This section reports the maximum atomic spin moments of 10 crystals that contain fluorine. The values were calculated with VASP, using r2SCAN. The geometries were taken from an earlier relaxation with PBE+U. Mean atomic masses were derived from the formulas and are not outputs of the calculations.

```
crystal	mean atomic mass (u)	max. spin moment of an atom (μB)
TlCo2F6 (P1)	48	2.8
NaFe4Ag3F12 (Pm)	40	3.7
CsVHgF6 (Imma)	55	1.8
MnCuF6 (P4_2nm)	29	3.0
BaCrNiF7 (C2)	38	2.9
Na3VF8 (Cmcm)	23	0.0
Mn6OF11 (Amm2)	31	4.6
Cr2TlPbF9 (C2/c)	53	2.9
RbKMn2F10 (Pmc2_1)	30	2.8
NaMnCu2F7 (C2/c)	31	4.6
```

The mean atomic masses and maximum atomic spin moments in the table show no consistent connection.